In this example we consider 12 crystals of four elements. For each of them the minimum optical phonon frequency, volume per atom and maximum zone-centre phonon frequency without LO shift were calculated at the rVV10 level using the unnamed plane-wave code, and the results are collected in the following table.

```
crystal	min. optical phonon at Γ (cm⁻¹)	volume per atom (Å³)	max. phonon at Γ, no LO shift (cm⁻¹)
InB3As2N2 (Pmm2)	-434.70	15.31	1473
AlGa2BAs4 (Pmm2)	-164.29	25.05	614
InPbAsI2 (P-6m2)	-102.78	42.26	238
YPbAsI2 (P-6m2)	-80.43	44.67	254
RbKAl2F8 (Cmmm)	-39.65	13.58	637
PbBiAsI2 (P-6m2)	-39.52	45.24	181
W4Te3Se3S2 (P3m1)	14.03	22.43	376
Pb4Te2SeS (Pm)	20.14	33.27	180
PbAs2Te2Se2 (R-3m)	33.37	28.54	194
Bi4Te4SeS (P2/m)	35.18	33.43	167
AlGaSbP (P3m1)	54.07	25.72	400
GeSnTeSe (R3m)	57.85	29.27	163
```

The volume per atom ranges from 13.58 Å³ for RbKAl2F8 to 45.24 Å³ for PbBiAsI2. In most cases, a crystal whose maximum zone-centre phonon frequency without LO shift is higher has a volume per atom that is smaller. The trend does not hold for YPbAsI2 and GeSnTeSe. Although the maximum zone-centre phonon frequency without LO shift of YPbAsI2 is higher (254 cm⁻¹ compared with 163 cm⁻¹), its volume per atom of 44.67 Å³ is larger than the 29.27 Å³ of GeSnTeSe. Another exception is found when InPbAsI2 is compared with Pb4Te2SeS. The maximum zone-centre phonon frequency without LO shift of InPbAsI2 is higher, at 238 cm⁻¹ compared with 180 cm⁻¹ for Pb4Te2SeS, but its volume per atom of 42.26 Å³ is larger than the value of 33.27 Å³ for Pb4Te2SeS. Averaged over the 3 crystals that contain iodine, the volume per atom comes to 44.06 Å³, compared with 25.18 Å³ for the others.

Beginners should take care when reading the phonon frequencies in this table. A negative entry does not describe an ordinary vibration but stands for an imaginary frequency, which means that the structure is not stable in the form given.